Calculated distance to the site's neighbours, change in volume per atom, maximum gap near the Fermi level and substitution energy of point defects in crystals that contain indium

The table below gives the distance to the site's neighbours, change in volume per atom, maximum gap near the Fermi level and substitution energy of 12 point defects in crystals that contain indium, which I calculated with r2SCAN in VASP.

```
crystal     crystal structure                      defect  mean distance to neighbours (Å)  change in volume (%)  max. gap near the Fermi level (eV)  substitution energy (eV)
AlGa2InO6                  R3  Pb-doped, cell of 40 atoms                             2.27                  3.72                               1.657                     7.461
AlInAsP                    Pm  Pb-doped, cell of 24 atoms                             2.72                  1.67                               0.351                     1.702
In2O3                    R-3c  Sn-doped, cell of 40 atoms                             2.11                  0.60                               1.572                     0.675
AlIn3P4                 P-43m  Si-doped, cell of 32 atoms                             2.31                 -0.08                               1.539                     2.383
In4AsP3                   R3m  Cd-doped, cell of 32 atoms                             2.56                 -0.15                               0.718                     1.143
AlInSbAs                  R3m  Zn-doped, cell of 28 atoms                             2.58                 -0.37                               0.312                     0.920
AlGa2InP4               P-42m  Si-doped, cell of 32 atoms                             2.29                 -0.57                               1.640                     1.790
GaIn5N6                  P31m  Mg-doped, cell of 36 atoms                             2.12                 -0.87                               0.518                    -0.063
AlInP2                  I-42d  Zn-doped, cell of 32 atoms                             2.41                 -1.43                               2.020                     1.067
InAlN2                   P3m1  Ga-doped, cell of 36 atoms                             1.95                 -1.88                               0.991                    -1.527
Al2GaIn3N6               P3m1  Zn-doped, cell of 36 atoms                             2.02                 -2.09                               0.839                     0.684
Ga2InAs2P                P3m1  Zn-doped, cell of 24 atoms                             2.40                 -2.60                               0.574                     0.199
```

I see a general tendency for substitution energy and change in volume per atom to increase together. The tendency does not hold for Si-doped AlGa2InP4 and Sn-doped In2O3. Although Si-doped AlGa2InP4 has the higher substitution energy, 1.790 eV compared with 0.675 eV, its change in volume per atom of -0.57 % is smaller than the 0.60 % of Sn-doped In2O3. Another case I noted: the substitution energy of Zn-doped Al2GaIn3N6 is higher than that of Mg-doped GaIn5N6 (0.684 eV and -0.063 eV), while its change in volume per atom, at -2.09 %, is smaller than the -0.87 % I obtained for Mg-doped GaIn5N6. I find the largest value of change in volume per atom for Pb-doped AlGa2InO6, 3.72 %, and the smallest for Zn-doped Ga2InAs2P, -2.60 %. Mean change in volume per atom: -1.61 % for the 3 crystals that contain nitrogen, 0.09 % for the rest. With substitution energy values of 0.675 eV and 0.684 eV, Sn-doped In2O3 and Zn-doped Al2GaIn3N6 are almost equal in this respect, yet their change in volume per atom differs clearly: 0.60 % against -2.09 %. I treat the defects as neutral and give their energies for atoms exchanged with the pure elements.